# Computed bulk moduli for a set of crystals that contain tin

The following table holds the bulk moduli of 9 crystals that contain tin. The values come from calculations in MACE 0.3.16 with MACE-MPA-0. The mean atomic mass follows from the chemical formula and is not a result of the calculations.

| crystal | structure | bulk modulus (GPa) | mean atomic mass (u) |
|---|---|---|---|
| Ru3OsGeSn3 | P1 | 152.92 | 115.27 |
| ZrSnC2 | P3m1 | 142.05 | 58.49 |
| CaMnSnO4 | Imma | 120.94 | 39.67 |
| Ca2TiSnO6 | Pmm2 | 101.91 | 34.27 |
| Li2SnN2 | P-3m1 | 99.90 | 32.12 |
| NiPd5Sn8 | P1 | 86.89 | 110.03 |
| Si7GeSn2 | Cm | 75.75 | 50.66 |
| LaSn4 | Cmcm | 51.34 | 122.75 |
| Sn4S7O | R3m | 48.08 | 59.60 |

The bulk modulus is highest for Ru3OsGeSn3, at 152.92 GPa, and lowest for Sn4S7O, at 48.08 GPa. No consistent trend connects the mean atomic mass with the bulk modulus here. For ZrSnC2 and Sn4S7O, the mean atomic mass nearly coincides (58.49 u, 59.60 u), while the bulk modulus separates them (142.05 GPa, 48.08 GPa).